Here are 12 point defects in crystals that contain potassium with their maximum gap near the Fermi level, defect formation energy and maximum shift of a host atom. The values were calculated with PBEsol, using the unnamed code.

| crystal | crystal structure | defect | max. gap near the Fermi level (eV) | defect formation energy (eV) | max. shift of a host atom (Å) |
|---|---|---|---|---|---|
| KTaO3 | cubic perovskite | Ta vacancy, cell of 39 atoms | 1.7 | 18.326 | 0.127 |
| K2NbSbO6 | Pmm2 | Sb vacancy, cell of 39 atoms | 1.5 | 11.783 | 0.138 |
| RbKAlAgF6 | F-43m | K vacancy, cell of 39 atoms | 3.5 | 4.613 | 0.131 |
| KCl | Immm | Cl vacancy, −1% biaxial strain in the (110) plane, cell of 31 atoms | 4.2 | 4.479 | 0.027 |
| K6Si2O7 | P2_1/c | K vacancy (site 1 of 3), cell of 29 atoms | 3.8 | 3.553 | 0.539 |
| K2TaNbO6 | P4/mmm | H interstitial, cell of 41 atoms | 1.7 | 2.997 | 0.197 |
| K4Br3Cl | Im-3m | K interstitial, cell of 33 atoms | 4.0 | 2.720 | 0.959 |
| K4IrO4 | I4/m | Ir interstitial, cell of 37 atoms | 0.3 | 2.553 | 1.111 |
| KAuS | Cmcm | Au interstitial, cell of 25 atoms | 1.3 | 2.366 | 0.586 |
| KAgTe | P4/nmm | Te-on-Ag antisite, cell of 24 atoms | 0.5 | 1.554 | 0.627 |
| K2HfSb2S6 | P-3 | S interstitial, cell of 34 atoms | 1.5 | 0.717 | 0.430 |
| K3NbO8 | I-42m | O vacancy (5-fold site), cell of 23 atoms | 2.7 | −0.002 | 0.619 |

Of the crystals in the table, the Ir interstitial in K4IrO4 has the largest maximum shift of a host atom (1.111 Å) and the Cl vacancy in KCl the smallest maximum shift of a host atom (0.027 Å). The maximum shift of a host atom and the defect formation energy mostly move in opposite directions here, with a larger maximum shift of a host atom usually meaning a lower defect formation energy. Compare the K interstitial in K4Br3Cl with the S interstitial in K2HfSb2S6: the maximum shift of a host atom is 0.959 Å for the K interstitial in K4Br3Cl and 0.430 Å for the S interstitial in K2HfSb2S6, so the K interstitial in K4Br3Cl has the larger maximum shift of a host atom. Even so, its defect formation energy of 2.720 eV is higher than the 0.717 eV of the S interstitial in K2HfSb2S6.

The defect energies are for neutral defects, with atoms exchanged against the pure elements.